Using Quantum ESPRESSO with LDA, the formation energy and net spin moment per atom were calculated for 8 crystals that contain sulfur, and the table below presents them side by side. The mean atomic mass requires no calculation of the crystal at all, since it follows from the formula.

```
crystal	mean atomic mass (u)	formation energy (eV/atom)	net moment per atom (μB)
Cr3Ag3Te3Se2S (Cm)	87.70	-0.11	0.75
Cr3Ag3Te3SeS2 (Cm)	83.79	-0.13	0.75
MnS2 (Pa-3)	39.69	-0.74	0.33
VMnS4 (Cmmm)	39.02	-0.77	0.24
LiFeS2 (P-3m1)	31.73	-0.94	0.25
Cs2FeS2 (Ibam)	77.16	-0.96	0.76
Cs2MnS2 (Ibam)	76.98	-0.98	1.00
SrFeSO2 (P4/mmm)	41.50	-1.68	0.70
```

On the whole, the net spin moment per atom and the mean atomic mass rise together: where the net spin moment per atom is larger, the mean atomic mass is mostly higher too, with some exceptions. A counterexample is provided by Cs2MnS2, whose net spin moment per atom of 1.00 μB is larger than the 0.75 μB of Cr3Ag3Te3Se2S, while its mean atomic mass (76.98 u) is nevertheless lower than the 87.70 u of Cr3Ag3Te3Se2S. Of all the crystals in the table, Cs2MnS2 has the largest net spin moment per atom, at 1.00 μB, whereas VMnS4 has the smallest net spin moment per atom, at 0.24 μB.